The table lists 11 iodine-doped crystals with their substitution energy, distance to the site's neighbours and change in volume per atom, calculated with PBEsol in VASP 6.6.1.

<table>
<tr><th>crystal</th><th>crystal structure</th><th>defect</th><th>substitution energy (eV)</th><th>mean distance to neighbours (Å)</th><th>change in volume (%)</th></tr>
<tr><td>Cs2AgBiBr6</td><td>Fm-3m</td><td>I-doped, cell of 30 atoms</td><td>0.427</td><td>2.9059</td><td>1.25</td></tr>
<tr><td>GeSb2Te4</td><td>R-3m</td><td>I-doped, cell of 28 atoms</td><td>-0.438</td><td>3.2514</td><td>1.35</td></tr>
<tr><td>NaAgBr2</td><td>R-3m</td><td>I-doped, cell of 28 atoms</td><td>0.394</td><td>3.0071</td><td>1.60</td></tr>
<tr><td>MgCo2S4</td><td>spinel</td><td>I-doped, cell of 28 atoms</td><td>1.256</td><td>2.7240</td><td>1.43</td></tr>
<tr><td>Zn3HgTe2S2</td><td>P3m1</td><td>I-doped, cell of 48 atoms</td><td>0.353</td><td>2.9239</td><td>1.39</td></tr>
<tr><td>BaBr2</td><td>Pnma</td><td>I-doped, cell of 24 atoms</td><td>0.500</td><td>3.4983</td><td>1.22</td></tr>
<tr><td>MgSe2</td><td>Pa-3</td><td>I-doped, cell of 24 atoms</td><td>0.706</td><td>2.8495</td><td>2.58</td></tr>
<tr><td>GaIn2Te3</td><td>P-3m1</td><td>I-doped, cell of 24 atoms</td><td>-0.095</td><td>3.2177</td><td>1.84</td></tr>
<tr><td>ZnS</td><td>zinc blende</td><td>I-doped, cell of 32 atoms</td><td>2.470</td><td>2.7733</td><td>4.03</td></tr>
<tr><td>Bi2Sb2Te3Se3</td><td>C2/m</td><td>I-doped, cell of 30 atoms</td><td>0.140</td><td>3.1852</td><td>2.53</td></tr>
<tr><td>Cd5HgTe3S3</td><td>P3m1</td><td>I-doped, cell of 36 atoms</td><td>-0.028</td><td>3.0206</td><td>1.00</td></tr>
</table>

- The substitution energy and the distance to the site's neighbours tend to move in opposite directions.
- An exception is I-doped BaBr2: its substitution energy is higher than that of I-doped Cd5HgTe3S3 (0.500 eV against -0.028 eV), yet its distance to the site's neighbours is larger (3.4983 Å against 3.0206 Å).
- The distance to the site's neighbours of I-doped BaBr2, 3.4983 Å, is the largest distance to the site's neighbours in the table. At the other end stands I-doped MgCo2S4 with 2.7240 Å.

All defects were taken as neutral. Their energies refer to atoms exchanged with the pure elements.